### Crystals of space group Cmmm: formation energy and maximum atomic spin moment

Listed here are 9 crystals of space group Cmmm together with their formation energy and maximum atomic spin moment. The calculations used PBEsol as implemented in VASP.

| crystal | formation energy (eV/atom) | max. spin moment of an atom (μB) |
|---|---|---|
| VSnS4 | -0.470 | 1.11 |
| AlFe2Sb3O9 | -1.340 | 2.37 |
| YCo3Ni2 | -0.153 | 1.45 |
| FeCoPt2 | -0.137 | 2.93 |
| UWB4 | -0.519 | 0.46 |
| GaFeCo2 | -0.196 | 2.74 |
| V2Se5 | -0.282 | 0.64 |
| FeCoNi6 | -0.024 | 2.79 |
| Al5Co2Pt3 | -0.785 | 0.62 |

As a rule, the entries with a larger maximum atomic spin moment are also those with a higher formation energy. Compare AlFe2Sb3O9 with V2Se5. AlFe2Sb3O9 has the larger maximum atomic spin moment, 2.37 μB against 0.64 μB, and still its formation energy of -1.340 eV/atom is lower than the -0.282 eV/atom of V2Se5.

The 5 crystals that contain cobalt have a mean formation energy of -0.259 eV/atom, the others one of -0.653 eV/atom. FeCoNi6 and AlFe2Sb3O9 mark the two ends of the range in formation energy, with -0.024 eV/atom and -1.340 eV/atom.